The table lists 6 point defects in crystals that contain strontium together with their maximum atomic spin moment and maximum gap near the Fermi level, as calculated with HSEsol in VASP. Before these calculations, we relaxed all structures with PBEsol.

```
crystal     crystal structure                                           defect  max. spin moment of an atom (μB)  max. gap near the Fermi level (eV)
BaSrNiMoO6              F-43m                       Co-doped, cell of 40 atoms                             1.721                                 1.8
SrTiO3       cubic perovskite                                            25% V                             0.856                                 2.0
BaSrTi2O6                Amm2                                          16.7% N                             0.567                                 0.4
BaSrPI                    R3m                     Ba vacancy, cell of 27 atoms                             0.228                                 1.3
SrCaAsI                  Pmm2  12.5% Ag, +1% biaxial strain in the (001) plane                             0.131                                 1.0
BaSr4O5                  Immm        O vacancy (site 3 of 3), cell of 29 atoms                             0.000                                 2.9
```

At the top end of the maximum gap near the Fermi level column is the O vacancy in BaSr4O5 (2.9 eV), and at the bottom end is BaSrTi2O6 with 16.7% N (0.4 eV). Across these crystals, the maximum gap near the Fermi level does not follow the maximum atomic spin moment in any obvious direction.